We calculate the density and volume per atom of 13 crystals of space group P4/mmm. We use PBE and run the calculations in VASP 6.6.1. The table below shows the results. The column of mean atomic mass needs no calculation. The formula determines it.

| crystal | density (g/cm³) | volume per atom (Å³) | mean atomic mass (u) |
|---|---|---|---|
| CaInH | 2.83 | 30.5 | 51.97 |
| BaAgF3 | 3.96 | 25.3 | 60.44 |
| Ga2Te2S | 4.53 | 31.3 | 85.34 |
| Al3GaIr | 5.21 | 21.9 | 68.58 |
| ZrWS4 | 5.89 | 18.9 | 67.22 |
| Nb3C5 | 6.18 | 11.4 | 42.35 |
| Hg2ICl | 6.39 | 36.6 | 140.88 |
| InFe2B | 6.75 | 14.6 | 59.33 |
| WGe5 | 6.96 | 21.8 | 91.17 |
| ErTl3Br | 8.42 | 33.9 | 172.06 |
| WGe3 | 10.01 | 16.7 | 100.43 |
| Hf2NbI | 10.08 | 23.8 | 144.20 |
| Hf2Sb | 10.42 | 25.4 | 159.58 |

Crystals with a higher mean atomic mass mostly have a higher density as well. InFe2B has a mean atomic mass of 59.33 u and a density of 6.75 g/cm³. Ga2Te2S has a higher mean atomic mass, 85.34 u. Its density, 4.53 g/cm³, is nonetheless lower. This pair goes against the trend. Each atom of Ga2Te2S occupies more space than one of InFe2B, at 31.3 Å³ against 14.6 Å³. This explains the lower density of Ga2Te2S, even though its atoms are heavier. The density of Hf2Sb is 10.42 g/cm³. This is the highest value here. The lowest value belongs to CaInH, at 2.83 g/cm³.